# Table of mean nearest-neighbour distance and band gap for films that contain selenium

The 15 films that contain selenium in this table are compared by mean nearest-neighbour distance and band gap. The calculations used PBEsol and were run in Quantum ESPRESSO 7.5.

```
crystal,crystal structure,film,mean nearest-neighbour distance (Å),band gap (eV)
GaTlSe2(100),I4/mcm,11.9 Å,2.625,0.6
ZrSiSe(100),P4/nmm,9.0 Å,2.637,0.0
Cs2Se(001),Pnma,5.3 Å,3.394,1.4
MnSe(10-10),NiAs type,9.8 Å,2.580,0.0
Zn3BeSeS3(11-20),R3m,9.4 Å,2.215,2.4
CdCuSe2(11-20),R3m,4.0 Å,2.350,0.0
PdSeS(010),P2_1/c,11.4 Å,2.266,0.0
SiSnSeO3(010),–,"9 Å, Se at the surface",1.881,0.7
HfSe(11-20),–,"9 Å, Se at the surface",2.653,0.0
HgCdSe2(11-20),P3m1,8.7 Å,2.592,1.1
ZnCd3Se4(11-20),P3m1,6.3 Å,2.518,1.8
CdPbSe2(10-10),P6_3mc,7.3 Å,2.678,1.3
Pb6SeS5(100),C2/m,18.9 Å,2.844,0.0
Sc2SeSO(11-20),P6_3mc,7.1 Å,2.242,1.7
HgSe(110),zinc blende,8.8 Å,2.588,0.5
```

The mean nearest-neighbour distance is largest for Cs2Se(001) (3.394 Å) and smallest for SiSnSeO3(010) (1.881 Å). Sorted by mean nearest-neighbour distance, the crystals show no systematic order in band gap. With mean nearest-neighbour distances of 2.653 Å and 2.678 Å, HfSe(11-20) and CdPbSe2(10-10) are almost equal in mean nearest-neighbour distance. Their band gaps, 0.0 eV and 1.3 eV, are not.